In the following table you will find 11 crystals with the hcp structure together with their density and volume per atom. All of these numbers were calculated with revPBE in VASP.

| crystal | density (g/cm³) | volume per atom (Å³) |
|---|---|---|
| Li | 0.6 | 20.93 |
| B | 2.3 | 7.95 |
| C | 2.8 | 7.03 |
| Ti | 4.5 | 17.75 |
| Se | 5.7 | 22.83 |
| Te | 6.6 | 32.21 |
| Fe | 9.0 | 10.34 |
| Ag | 9.7 | 18.46 |
| Pb | 10.5 | 32.78 |
| Au | 17.8 | 18.36 |
| Re | 20.6 | 15.04 |

If I sort the crystals by volume per atom, the densities show no clear pattern along the list. Throughout, density means mean atomic mass over volume per atom. For masses in u and volumes in Å³, a factor of 1.6605 yields g/cm³. I find almost the same volume per atom for Ag and Au, 18.46 Å³ against 18.36 Å³, while the density differs clearly: 9.7 g/cm³ against 17.8 g/cm³.